# Computed maximum gap near the Fermi level and substitution energy for a set of phosphorus-doped crystals

Here we compare 11 phosphorus-doped crystals in terms of their maximum gap near the Fermi level and substitution energy. The values were computed with r2SCAN, using GPAW.

```
crystal     crystal structure                     defect  max. gap near the Fermi level (eV)  substitution energy (eV)
MgZn5Te3S3               P3m1  P-doped, cell of 36 atoms                               1.570                      1.97
Si5GeSnC5                  R3  P-doped, cell of 24 atoms                               1.165                      1.29
Si5SnC6                    R3  P-doped, cell of 48 atoms                               2.593                      2.55
BAs               zinc blende  P-doped, cell of 54 atoms                               1.373                     -0.64
Y3C2I                   P-3m1  P-doped, cell of 24 atoms                               0.471                     -2.09
CdCu2SnS4               I-42m  P-doped, cell of 32 atoms                               0.315                      1.28
Si4Ge                      Cm  P-doped, cell of 30 atoms                               0.806                      0.38
CaC2                     C2/c  P-doped, cell of 24 atoms                               1.726                      1.27
Pb3Se2S                I4/mmm  P-doped, cell of 30 atoms                               0.481                      1.95
Al2In3As5                  Cm  P-doped, cell of 30 atoms                               1.004                     -0.05
TaNO                   P2_1/c  P-doped, cell of 24 atoms                               0.714                      8.04
```

The maximum gap near the Fermi level does not follow the substitution energy in any recognisable way across this set. The maximum gap near the Fermi level spans a range from 0.315 eV for P-doped CdCu2SnS4 to 2.593 eV for P-doped Si5SnC6. If we separate out the 4 crystals that contain carbon, their mean maximum gap near the Fermi level comes to 1.489 eV, while the rest average 0.895 eV. Compare P-doped MgZn5Te3S3 and P-doped Pb3Se2S: the substitution energy is 1.97 eV and 1.95 eV, nearly identical, whereas the maximum gap near the Fermi level is 1.570 eV and 0.481 eV.

Here the defects carry no charge, and their energies assume that atoms are exchanged with the pure elements.